Outward shift of the neighbours, density of states near the Fermi level and defect formation energy for a set of germanium vacancies

This data set holds 8 germanium vacancies with their outward shift of the neighbours, density of states near the Fermi level and defect formation energy, all calculated with PBE using the unnamed code.

| crystal | crystal structure | defect | mean outward shift of neighbours (Å) | DOS within 0.4 eV of the Fermi level (states/eV per atom) | defect formation energy (eV) |
|---|---|---|---|---|---|
| Ge7Sn | Amm2 | Ge vacancy (site 3 of 5), cell of 31 atoms | -0.600 | 0.185 | 1.3 |
| Si2GeSnC2 | P3m1 | Ge vacancy (site 1 of 2), cell of 47 atoms | -0.473 | 0.108 | -0.5 |
| Ti2SiGe | C2/m | Ge vacancy, cell of 31 atoms | -0.058 | 0.680 | 2.0 |
| Ti9WGe6 | Amm2 | Ge vacancy (site 4 of 4), cell of 31 atoms | -0.113 | 0.834 | 3.5 |
| Ta3SiGe5 | C2 | Ge vacancy (next to 5 Ge and 5 Ta), cell of 26 atoms | -0.042 | 0.346 | 1.2 |
| Ge3Pb | P-4m2 | Ge vacancy (next to 4 Ge), cell of 31 atoms | -0.582 | 0.360 | 1.5 |
| WMoSi2Ge2 | Cmmm | Ge vacancy, cell of 35 atoms | -0.061 | 0.318 | 1.5 |
| Ge | R-3 | Ge vacancy (site 1 of 2), cell of 31 atoms | -0.031 | 0.249 | 1.2 |

The highest defect formation energy in the table belonged to the Ge vacancy in Ti9WGe6 (3.5 eV), the lowest to the Ge vacancy in Si2GeSnC2 (-0.5 eV). A higher defect formation energy tended to go with a higher density of states near the Fermi level in this table. An example that did not follow was the Ge vacancy in Ge7Sn against the Ge vacancy in Ta3SiGe5. The defect formation energy was 1.3 eV for the Ge vacancy in Ge7Sn and 1.2 eV for the Ge vacancy in Ta3SiGe5, yet the density of states near the Fermi level of the Ge vacancy in Ge7Sn (0.185 states/eV per atom) was lower than that of the Ge vacancy in Ta3SiGe5 (0.346 states/eV per atom).

All defects were treated as neutral. Their energies refer to atoms exchanged with the pure elements.